# How crystals of four elements compare in density of states near the Fermi level and net spin moment per atom

The table below lists the density of states near the Fermi level and net spin moment per atom of 7 crystals of four elements, all calculated with optB88-vdW in VASP. All geometries had first been relaxed with r2SCAN, a different method from the one used here.

| crystal | DOS within 0.2 eV of the Fermi level (states/eV per atom) | net moment per atom (μB) |
|---|---|---|
| TaRuPb2O6 (P4/mmm) | 0.288 | 0.10 |
| HfNb2CrC4 (R3m) | 0.402 | 0.24 |
| SrMnNiAs2 (I-4m2) | 0.571 | 0.59 |
| SrMnCuAs2 (I-4m2) | 0.377 | 0.77 |
| SrMnAgAs2 (I-4m2) | 0.267 | 0.80 |
| SrMnAuAs2 (I-4m2) | 0.258 | 0.80 |
| Mn2GaAgTe4 (I-42m) | 0.144 | 1.24 |

The largest net spin moment per atom in the table belongs to Mn2GaAgTe4, at 1.24 μB, and the smallest net spin moment per atom to TaRuPb2O6, at 0.10 μB. In most rows, density of states near the Fermi level and net spin moment per atom pull in opposite directions: a higher density of states near the Fermi level usually comes with a smaller net spin moment per atom. The rule does not hold for every pair. SrMnNiAs2 has a higher density of states near the Fermi level than TaRuPb2O6 (0.571 states/eV per atom against 0.288 states/eV per atom), yet a larger net spin moment per atom (0.59 μB against 0.10 μB).